**Distance to the site's neighbours and change in volume per atom of point defects in crystals that contain tin**

These are calculated values, not measured ones: distance to the site's neighbours and change in volume per atom for 9 point defects in crystals that contain tin, computed with AM05 using SIESTA 5.4.2.

| crystal | crystal structure | defect | mean distance to neighbours (Å) | change in volume (%) |
|---|---|---|---|---|
| Sn | P6_3/mmc | 12.5% P | 2.6799 | -5.476 |
| Si3Ge5Sn2 | Imm2 | 20% P | 2.3272 | -3.573 |
| SiSn | P3m1 | Sb-doped, cell of 24 atoms | 2.6513 | 0.366 |
| Rb2Sn2O3 | R-3m | 12.5% Bi | 2.1897 | -0.273 |
| Au5Sn | R32 | Y-doped, cell of 24 atoms | 3.0050 | 2.064 |
| CuSnPF | P4/mmm | 12.5% Ag | 2.3877 | 0.801 |
| SiGe5Sn2 | P3m1 | 5% P | 2.5636 | -0.339 |
| Cu2ZnSnS4 | I-4 | Y-doped, cell of 32 atoms | 2.5721 | 0.797 |
| BaSnO3 | cubic perovskite | Sr-doped, cell of 40 atoms | 2.9017 | -0.589 |

- The change in volume per atom does not follow the distance to the site's neighbours in any clear way across these crystals.
- Compare Sn with 12.5% P and Sb-doped SiSn: almost equal in distance to the site's neighbours (2.6799 Å vs. 2.6513 Å), yet the change in volume per atom differs clearly (-5.476 % vs. 0.366 %).
- The change in volume per atom ranges from -5.476 % for Sn with 12.5% P up to 2.064 % for Y-doped Au5Sn.